# Gap between filled and empty levels, defect formation energy and maximum shift of a host atom of point defects in crystals that contain titanium

We use the unnamed code with r2SCAN+D3(BJ) to calculate the gap between filled and empty levels, defect formation energy and maximum shift of a host atom of 10 point defects in crystals that contain titanium. The table shows the results.

```
crystal      crystal structure                                             defect  gap between filled and empty levels (eV)  defect formation energy (eV)  max. shift of a host atom (Å)
Ba2TiSnO6                Fm-3m                        O vacancy, cell of 29 atoms                                      2.04                          4.31                            0.3
Ti3GeO8                   C2/m          O vacancy (site 1 of 3), cell of 47 atoms                                      1.27                          4.58                            0.3
TiSnS4                   P-3m1                       Ti vacancy, cell of 23 atoms                                      1.26                          5.86                            0.8
ZrTiSe2S2                 P3m1  S-on-Se antisite (next to 3 Ti), cell of 24 atoms                                      0.33                         −0.31                            0.0
Ti2Sn3Se4S6               P3m1   Se-on-S antisite (site 4 of 6), cell of 45 atoms                                      0.32                          0.30                            0.0
TiSnSeS3                  P3m1   Se-on-S antisite (site 1 of 6), cell of 36 atoms                                      0.06                          0.41                            0.1
Zr2TiSe4S2                P3m1                   F interstitial, cell of 37 atoms                                      0.00                         −1.89                            0.4
TiS3                    P2_1/m                       Ti vacancy, cell of 31 atoms                                      0.00                          7.59                            0.2
Ti3Ga                 P6_3/mmc                       Ti vacancy, cell of 23 atoms                                      0.00                          2.21                            0.2
Hf4TiSe10                P-3m1         Se vacancy (site 5 of 5), cell of 44 atoms                                      0.00                          4.06                            0.3
```

The mean gap between filled and empty levels is 0.14 eV for the 5 crystals that contain selenium, compared with 0.91 eV for the rest of the table. Sorting the crystals by defect formation energy does not bring the gap between filled and empty levels into any clear order. These energies describe neutral defects, with atoms exchanged with the pure elements.